Maximum atomic spin moment and mean nearest-neighbour distance for a set of sheets that contain manganese

We calculated the maximum atomic spin moment and mean nearest-neighbour distance of 6 sheets that contain manganese with PBEsol in the unnamed code and give the results in the table.

| crystal | max. spin moment of an atom (μB) | mean nearest-neighbour distance (Å) |
|---|---|---|
| MnFeI4 | 4.36 | 2.80 |
| MnFeBr4 | 4.34 | 2.60 |
| MnFeCl4 | 4.29 | 2.45 |
| MnPO3 | 4.19 | 1.69 |
| Mn2SbPSe6 | 3.56 | 2.41 |
| MnFePBr | 2.28 | 2.29 |

Crystals with a larger maximum atomic spin moment mostly have a larger mean nearest-neighbour distance as well, though not in every case. Compare MnPO3 and Mn2SbPSe6: the maximum atomic spin moment is 4.19 μB for MnPO3 and 3.56 μB for Mn2SbPSe6, while the mean nearest-neighbour distance is 1.69 Å and 2.41 Å. So here the larger maximum atomic spin moment goes with the smaller mean nearest-neighbour distance. The mean maximum atomic spin moment is 3.34 μB for the 3 crystals that contain phosphorus and 4.33 μB for those that do not. The maximum atomic spin moment ranges from 2.28 μB for MnFePBr up to 4.36 μB for MnFeI4.